Screening of point defects in crystals that contain zinc by maximum atomic spin moment and gap between filled and empty levels

For this screening we calculated the maximum atomic spin moment and gap between filled and empty levels of 7 point defects in crystals that contain zinc using HISS as implemented in the unnamed code, and the results are collected in the table. Structural relaxation was done in a separate step with r2SCAN, ahead of these calculations.

```
crystal     crystal structure                                       defect  max. spin moment of an atom (μB)  gap between filled and empty levels (eV)
ZnSe              zinc blende  middle pair of Fe dopants, cell of 54 atoms                             3.586                                     2.820
ZnMoO4                      –            Li-doped, sheet, cell of 36 atoms                             0.648                                     0.855
Zn2Cd2SeS3                R3m   Cd vacancy (site 1 of 2), cell of 31 atoms                             0.392                                     0.000
Cu2ZnSnS4                 I-4                    W-doped, cell of 32 atoms                             1.251                                     1.560
Ba3ZnN2O               P4/mmm                   Si-doped, cell of 28 atoms                             0.227                                     0.000
ZnGeO3                   Pnma                   Ga-doped, cell of 40 atoms                             0.224                                     0.147
Cu2ZnSnSe4                I-4                   Re-doped, cell of 40 atoms                             0.692                                     1.173
```

Of all the crystals, 3 contain oxygen. Their mean gap between filled and empty levels is 0.334 eV, against 1.388 eV for the remaining ones. Crystals with a larger maximum atomic spin moment mostly have a larger gap between filled and empty levels as well, though the trend is not strict. Compare the Cd vacancy in Zn2Cd2SeS3 with Ga-doped ZnGeO3: the maximum atomic spin moment is larger for the Cd vacancy in Zn2Cd2SeS3 (0.392 μB against 0.224 μB), while the gap between filled and empty levels is smaller (0.000 eV against 0.147 eV).